Calculated volume per atom, minimum optical phonon frequency and shear modulus for crystals that contain silicon

Here we have 17 crystals that contain silicon, and for each one the table lists the volume per atom, minimum optical phonon frequency and shear modulus, which we calculated with MACE-MPA-0 in MACE.

| crystal | structure | volume per atom (Å³) | min. optical phonon at Γ (cm⁻¹) | shear modulus (GPa) |
|---|---|---|---|---|
| TiSiGe2O8 | Cmmm | 9.46 | 171.20 | 138.5 |
| ScTaSi2O8 | I-4 | 9.74 | 175.47 | 93.5 |
| MoSiC2 | P-4m2 | 11.55 | 206.11 | 68.9 |
| Ni6IrRuSi8 | Pm | 12.67 | 83.30 | 73.8 |
| Nb5SiC6 | P31m | 12.79 | 125.23 | 65.5 |
| HfSiGeN4 | Pm | 13.25 | 56.58 | 29.4 |
| NiIrSiGe | Pmm2 | 13.53 | 82.45 | 37.7 |
| Ru4Si3Ge | R3 | 13.55 | 118.88 | 107.3 |
| NbW3Si8 | C2/m | 13.74 | 104.89 | 179.3 |
| Co2PdSi6 | Immm | 13.87 | 88.75 | 39.4 |
| W2MoSi4Ge2 | Cm | 14.06 | 109.62 | 167.6 |
| CoNiPtSi6 | Imm2 | 14.19 | 77.26 | 37.5 |
| Si7Ge3C4 | Imm2 | 14.25 | 71.29 | 49.2 |
| Si5Ge2SnC4 | R3 | 14.64 | 95.20 | 49.5 |
| Pd3RuSi2Ge2 | Pm | 15.25 | 86.69 | 58.1 |
| Nb4WSi | P4/mcc | 17.44 | 60.73 | 53.7 |
| SiSn2Pb7 | R3m | 38.39 | 13.08 | 7.2 |

The minimum optical phonon frequency spans from 13.08 cm⁻¹ for SiSn2Pb7 up to 206.11 cm⁻¹ for MoSiC2. A crystal with a higher shear modulus here usually also has a higher minimum optical phonon frequency, though it isn't a strict rule.

Not every crystal fits, though. NbW3Si8 has a shear modulus of 179.3 GPa against 68.9 GPa for MoSiC2, but its minimum optical phonon frequency, at 104.89 cm⁻¹, is lower than the 206.11 cm⁻¹ of MoSiC2. Going by the trend, Ni6IrRuSi8 has the higher shear modulus, 73.8 GPa against 49.5 GPa for Si5Ge2SnC4, so one would expect the usual ordering in minimum optical phonon frequency. It does not hold here either, since 83.30 cm⁻¹ for Ni6IrRuSi8 is lower than 95.20 cm⁻¹ for Si5Ge2SnC4.